For 17 crystals that contain yttrium, the table lists band gaps. These are calculated values, obtained with WC in SIESTA. For the geometries, I used structures that had been relaxed with PBEsol beforehand. Unlike the other values, the mean atomic mass does not depend on the calculations, only on the formula.

| crystal | structure | band gap (eV) | mean atomic mass (u) |
|---|---|---|---|
| LaLu4Y3O12 | Pm | 4.356 | 64.9 |
| LuYO3 | Pnma | 4.268 | 62.4 |
| LaYO3 | P2_1/m | 3.924 | 55.2 |
| YAlInN3 | P3m1 | 1.495 | 45.5 |
| YAl2InN4 | P2/m | 1.322 | 39.2 |
| Y2GaN3 | P3m1 | 0.979 | 48.3 |
| Y2CoAgSb2 | R3m | 0.485 | 98.0 |
| YTlTe2 | I4/mcm | 0.453 | 137.1 |
| Y3AlN4 | Cmmm | 0.288 | 43.7 |
| YScGaInN4 | P2/m | 0.193 | 46.8 |
| Y2GaRe4GeC2 | Amm2 | 0.000 | 108.9 |
| Y2Re4GeSnC2 | Amm2 | 0.000 | 113.8 |
| YZn5 | P6/mmm | 0.000 | 69.3 |
| YSc2Al2N5 | R3m | 0.000 | 30.3 |
| Y3FeB7 | Cmcm | 0.000 | 36.2 |
| YCo5 | P6/mmm | 0.000 | 63.9 |
| Y5Sb3 | P6_3/mcm | 0.000 | 101.2 |

The band gap does not follow the mean atomic mass in any clear way in this set. If you take the 3 crystals that contain oxygen, their mean band gap comes to 4.183 eV, against 0.372 eV for the remainder. Compare LaLu4Y3O12 and YCo5: nearly equal in mean atomic mass (64.9 u, 63.9 u), yet clearly apart in band gap (4.356 eV, 0.000 eV). As is usual with WC, the calculated band gaps tend to come out smaller than the measured values.